For 10 crystals of space group R3, the band gap and formation energy were calculated with PBEsol, using VASP. The results are gathered in the table below. It should be kept in mind that these calculations say nothing about whether every crystal here can be made. Some are known only as calculated structures.

| crystal | band gap (eV) | formation energy (eV/atom) |
|---|---|---|
| ZnCuGe2O6 | 0.000 | −1.45 |
| CrCo3Si4 | 0.000 | −0.57 |
| MnFeSb2O6 | 0.000 | −1.36 |
| Al4NiPt3 | 0.000 | −0.95 |
| TaNbMoP3 | 0.000 | −0.95 |
| Sc2AlInSe6 | 0.678 | −1.12 |
| Y3Sc2In3O12 | 2.989 | −2.89 |
| ZnGeBi2O6 | 3.015 | −1.47 |
| Lu3Al4InO12 | 3.229 | −3.11 |
| Al5BN6 | 4.325 | −1.37 |

There is a tendency in the table for the band gap to be smaller where the formation energy is higher. An exception is Sc2AlInSe6. Its formation energy (−1.12 eV/atom) is higher than that of ZnCuGe2O6 (−1.45 eV/atom), while its band gap (0.678 eV) is larger than that of ZnCuGe2O6 (0.000 eV). MnFeSb2O6 and Al5BN6 have nearly the same formation energy (−1.36 eV/atom and −1.37 eV/atom), but clearly different band gaps: 0.000 eV and 4.325 eV.